## Crystals of space group Pmmm that contain carbon compared by lattice parameter a and density

We calculate the lattice parameter a and density of 10 crystals of space group Pmmm that contain carbon. We use PBE and run the calculations in Quantum ESPRESSO 7.5. The table below shows the results.

| crystal | a (Å) | density (g/cm³) |
|---|---|---|
| Ta5VC6 | 3.1327 | 13.1 |
| Ta5AlC6 | 3.1404 | 12.6 |
| TiTa3C4 | 3.1442 | 12.1 |
| TiTa5C6 | 3.1445 | 12.8 |
| Ta5NbC6 | 3.1604 | 13.2 |
| HfTa3C4 | 3.1917 | 13.9 |
| ZrTa3C4 | 3.1984 | 12.2 |
| Cd2Co3Ni3C2 | 3.7779 | 8.8 |
| Sc2Cu3Ru3C2 | 4.0723 | 7.7 |
| In2Pt10CS | 4.1474 | 16.8 |

We find no clear link between the lattice parameter a and the density in these crystals.